I computed net spin moment per atom and band gap for 7 sheets that contain sulfur with r2SCAN, using the unnamed code. The results are in the table. The structures were relaxed beforehand with PBE+D3(BJ).

```
crystal                 form  net moment per atom (μB)  band gap (eV)
HfVS4               2 layers                      0.17          0.000
VSnS4               3 layers                      0.15          0.000
NbVSnS6             2 layers                      0.19          0.000
Cr2MoS6             2 layers                      0.33          0.000
MnS2      parallel, S over S                      1.00          0.223
MgTiP2S6            2 layers                      0.20          0.308
NiPS3           single layer                      0.40          0.814
```

Crystals with a larger band gap mostly have a larger net spin moment per atom too. MgTiP2S6 and Cr2MoS6 go against this. MgTiP2S6 has the larger band gap (0.308 eV against 0.000 eV), yet its net spin moment per atom is smaller: 0.20 μB against 0.33 μB.